Maximum atomic spin moment and gap between filled and empty levels of point defects in crystals that contain magnesium

Calculated values of the maximum atomic spin moment and gap between filled and empty levels follow for 6 point defects in crystals that contain magnesium. The method is HSE06, and the program is VASP. The structures used here are those relaxed with r2SCAN.

```
crystal     crystal structure                             defect  max. spin moment of an atom (μB)  gap between filled and empty levels (eV)
Na2MgC2O6                 R-3          B-doped, cell of 44 atoms                              0.29                                     1.637
MgMnCr4Se8              F-43m  Cr interstitial, cell of 29 atoms                              4.42                                     0.000
Mg3Te2Se                I-4m2                           6.67% Mn                              4.49                                     2.914
MgO                  wurtzite                            6.25% N                              0.54                                     2.609
MgS                 rock salt                           12.5% As                              0.34                                     0.000
MgGeAs2                 I-42d         Ta-doped, cell of 32 atoms                              0.58                                     0.774
```

The maximum atomic spin moment does not follow the gap between filled and empty levels in any evident way in this table.